Listed here are density and volume per atom for 11 crystals of two elements. They were obtained from calculations with JDFTx at the PBEsol level. The mean atomic mass is not a calculated quantity. It follows directly from the chemical formula.

| crystal | structure | mean atomic mass (u) | density (g/cm³) | volume per atom (Å³) |
|---|---|---|---|---|
| RbCl | rock salt | 60.46 | 2.86 | 35.09 |
| SnSb | rock salt | 120.23 | 7.09 | 28.16 |
| MnBr2 | CdI2 type | 71.58 | 4.39 | 27.08 |
| PbS | Cmcm | 119.63 | 7.91 | 25.11 |
| SnS | Cmcm | 75.38 | 5.38 | 23.26 |
| Na3P | P6_3/mmc | 24.99 | 1.80 | 23.09 |
| BaC2 | I4/mmm | 53.78 | 3.99 | 22.38 |
| HfS2 | CdI2 type | 80.87 | 6.04 | 22.23 |
| GaN | P6_3mc | 41.87 | 6.37 | 10.92 |
| SrB6 | Pm-3m | 21.78 | 3.48 | 10.39 |
| SiC | zinc blende | 20.05 | 3.22 | 10.35 |

In this table the volume per atom is largest for RbCl and smallest for SiC, with values of 35.09 Å³ and 10.35 Å³. The mean atomic mass and the volume per atom broadly rise together: a higher mean atomic mass usually comes with a larger volume per atom. The tendency does not hold for PbS compared with RbCl. With a higher mean atomic mass (119.63 u, against 60.46 u for RbCl), PbS has a smaller volume per atom, 25.11 Å³ against 35.09 Å³.